## Calculated change in volume per atom, distance to the site's neighbours and substitution energy of point defects in crystals that contain ruthenium

Table entries give the change in volume per atom, distance to the site's neighbours and substitution energy for 6 point defects in crystals that contain ruthenium. These values come from PBE calculations carried out in CP2K.

```
crystal  crystal structure                      defect  change in volume (%)  mean distance to neighbours (Å)  substitution energy (eV)
RuTe2                 Pa-3   I-doped, cell of 24 atoms                  0.35                           2.8183                     0.799
Al2Ru                 Fddd  Hg-doped, cell of 24 atoms                  2.36                           2.7456                     2.740
PdRuSi4               R-3m  Ga-doped, cell of 24 atoms                  0.92                           2.7343                     0.074
RuBiO3                 R3c  Cd-doped, cell of 30 atoms                 -0.56                           2.5314                    -0.392
RuAs2                 Pnnm  Se-doped, cell of 24 atoms                  0.50                           2.5204                     0.241
RuO2              P4_2/mnm   W-doped, cell of 24 atoms                  1.23                           1.9366                    -3.444
```

The change in volume per atom ranges from -0.56 % for Cd-doped RuBiO3 to 2.36 % for Hg-doped Al2Ru. In this table, the substitution energy and the change in volume per atom show no clear relation.